The band gaps listed here for 10 crystals that contain strontium are calculated values (PBE0, VASP 6.6.1). Relaxation of the structures had been done earlier, with r2SCAN. The mean atomic mass is not a calculated result but follows from the formula.

```
crystal                     band gap (eV)  mean atomic mass (u)
Ba2SrHf3O9 (P4/mmm)                  5.91                    69
CsSrCl3 (cubic perovskite)           7.09                    65
Sr2SnPbO6 (Fm-3m)                    2.05                    60
SrSnO3 (I4/mcm)                      4.17                    51
SrSnO3 (Imma)                        4.16                    51
Sr2ScTaO6 (P4/mmm)                   3.36                    50
Sr2MgWO6 (P4/mcc)                    3.40                    48
Sr2MgWO6 (I4/m)                      5.00                    48
BaSrZrTiO6 (Pmm2)                    4.64                    46
Ba2SrTi3O9 (Amm2)                    4.24                    43
```

Here the band gap gives no clear indication of the mean atomic mass. Crystals that contain tin (3 in the table) average 3.46 eV in band gap, while the others average 4.81 eV. Of all entries, CsSrCl3 reaches the largest band gap, 7.09 eV, while Sr2SnPbO6 has the smallest band gap, 2.05 eV.